Calculations with rVV10 in the unnamed plane-wave code supply the mean nearest-neighbour distance, density of states near the Fermi level and density of the 13 crystals that contain molybdenum gathered in the following table.

| crystal | structure | mean nearest-neighbour distance (Å) | DOS within 0.2 eV of the Fermi level (states/eV per atom) | density (g/cm³) |
|---|---|---|---|---|
| ReMoO6 | Amm2 | 1.8162 | 0.18 | 6.2 |
| Mo3GeSnC3 | P3m1 | 2.2386 | 0.45 | 6.3 |
| MoS3 | Cmcm | 2.2534 | 0.42 | 3.5 |
| MoSe3 | Cmcm | 2.4213 | 0.58 | 5.4 |
| ZrMoS4 | P2/m | 2.4944 | 0.59 | 4.3 |
| WMoP2Cl2 | P-6m2 | 2.5335 | 0.81 | 6.2 |
| Ti2MoSe6 | C2/m | 2.5628 | 0.64 | 5.6 |
| NbMoSe4 | P-6m2 | 2.6048 | 0.49 | 6.4 |
| TaMoTeSe3 | P3m1 | 2.6371 | 0.49 | 7.6 |
| NbMoTeSe3 | P3m1 | 2.6399 | 0.61 | 6.5 |
| TaMoTe3S | P3m1 | 2.7022 | 0.68 | 7.6 |
| HfMoTe2Se2 | P3m1 | 2.7103 | 0.38 | 7.3 |
| MoSnTe4 | P3m1 | 2.9073 | 0.78 | 6.7 |

In general, a higher density goes together with a larger mean nearest-neighbour distance, though not in every case. An exception appears with ReMoO6 and ZrMoS4. Although ReMoO6 has the higher density (6.2 g/cm³ against 4.3 g/cm³), its mean nearest-neighbour distance of 1.8162 Å is smaller than the 2.4944 Å of ZrMoS4. On average, the density is 7.1 g/cm³ for the 5 crystals that contain tellurium, against 5.5 g/cm³ for the rest.